Crystals of three elements: maximum atomic spin moment and volume per atom

The table below lists the maximum atomic spin moment and volume per atom of 6 crystals of three elements, calculated with PBE in VASP 6.6.1. The column for mean atomic mass requires no calculation, since it is determined by the chemical formula.

```
crystal   structure  mean atomic mass (u)  max. spin moment of an atom (μB)  volume per atom (Å³)
VCdNi          Amm2                 74.02                              2.02                  16.2
Rb5FeP2    P6_3/mmc                 68.14                              2.81                  37.6
Mn3SnO        P-4m2                 59.90                              3.71                  14.6
V12AlGe3       Pmmm                 53.51                              0.00                  13.6
SrCr9P5    P6_3/mmc                 47.36                              0.57                  14.0
Sc5Mn2B7       Cmmm                 29.31                              0.64                  13.0
```

- The maximum atomic spin moment and the volume per atom show a broad tendency to go together. Crystals with a larger maximum atomic spin moment mostly also have a larger volume per atom.
- The trend does not hold for all pairs. The maximum atomic spin moment of Mn3SnO is larger than that of VCdNi (3.71 μB against 2.02 μB), but its volume per atom is smaller (14.6 Å³ against 16.2 Å³).
- The crystals Mn3SnO and V12AlGe3 mark the two ends of the range in maximum atomic spin moment, with 3.71 μB and 0.00 μB, respectively.

It is usual for PBE to give slightly larger volumes than measurement, and therefore slightly lower densities.